**Results for antimony-doped crystals: distance to the site's neighbours, substitution energy and maximum gap near the Fermi level**

For 12 antimony-doped crystals, the distance to the site's neighbours, substitution energy and maximum gap near the Fermi level were calculated with PBE, using Quantum ESPRESSO, and are collected in the table.

| crystal | crystal structure | defect | mean distance to neighbours (Å) | substitution energy (eV) | max. gap near the Fermi level (eV) |
|---|---|---|---|---|---|
| PbTe | rock salt | Sb-doped, cell of 32 atoms | 3.1913 | 1.423 | 0.618 |
| Pb6Te5Se | C2/m | Sb-doped, cell of 24 atoms | 3.1799 | 1.338 | 0.544 |
| Sn5Se3S2 | C2/m | Sb-doped, cell of 30 atoms | 3.0551 | 1.268 | 0.358 |
| PbS | rock salt | Sb-doped, cell of 32 atoms | 2.9154 | 2.070 | 0.561 |
| WS2 | – | Sb-doped, sheet, cell of 36 atoms | 2.8007 | 2.711 | 1.547 |
| MoS2 | – | Sb-doped, sheet, cell of 36 atoms | 2.5912 | 5.299 | 0.744 |
| Si3Ge | R-3m | Sb-doped, cell of 32 atoms | 2.5814 | 1.031 | 0.479 |
| Zn4TeS3 | P-43m | Sb-doped, cell of 32 atoms | 2.5486 | 1.952 | 0.929 |
| CaMgF4 | Cmmm | Sb-doped, cell of 24 atoms | 2.4545 | 5.809 | 2.664 |
| Si5GeN8 | I-4 | Sb-doped, cell of 28 atoms | 2.1253 | 5.965 | 1.278 |
| Ge3N4 | I-43d | Sb-doped, cell of 28 atoms | 2.0897 | 3.124 | 0.805 |
| Si3Ge3N8 | P31c | Sb-doped, cell of 28 atoms | 2.0647 | 6.181 | 1.301 |

The distance to the site's neighbours ranges from 2.0647 Å for Sb-doped Si3Ge3N8 to 3.1913 Å for Sb-doped PbTe. In general, the distance to the site's neighbours is smaller where the substitution energy is higher.

One exception is given by Sb-doped PbTe and Sb-doped Si3Ge, with values of substitution energy of 1.423 eV and 1.031 eV and values of distance to the site's neighbours of 3.1913 Å and 2.5814 Å. Here the crystal with the higher substitution energy, Sb-doped PbTe, has the larger distance to the site's neighbours. The mean distance to the site's neighbours is 2.0932 Å for the 3 crystals that contain nitrogen and 2.8131 Å for all others.